Using VASP at the AM05+U level, I obtained the mean nearest-neighbour distance and density for 6 crystals that contain mercury, as tabulated below. Note on the mass column: these values follow from the formulas and were not computed.

| crystal | structure | mean atomic mass (u) | mean nearest-neighbour distance (Å) | density (g/cm³) |
|---|---|---|---|---|
| Hg5Te3Se2 | I-4m2 | 154 | 2.750 | 7.83 |
| Zn2Hg2SeS3 | P3m1 | 88 | 2.412 | 6.43 |
| Zn3HgSe2S2 | P3m1 | 77 | 2.373 | 5.81 |
| NiHgF3 | cubic perovskite | 63 | 2.166 | 8.20 |
| MgHgF3 | cubic perovskite | 56 | 2.172 | 7.25 |
| BeHgF3 | cubic perovskite | 53 | 2.038 | 8.30 |

The mean nearest-neighbour distance ranges from 2.038 Å for BeHgF3 to 2.750 Å for Hg5Te3Se2. As a rule, though not without exceptions, the crystals with a larger mean nearest-neighbour distance are also those whose mean atomic mass is higher. An exception is found for MgHgF3 and NiHgF3: the mean nearest-neighbour distance of MgHgF3 is larger (2.172 Å against 2.166 Å), yet its mean atomic mass is lower (56 u against 63 u).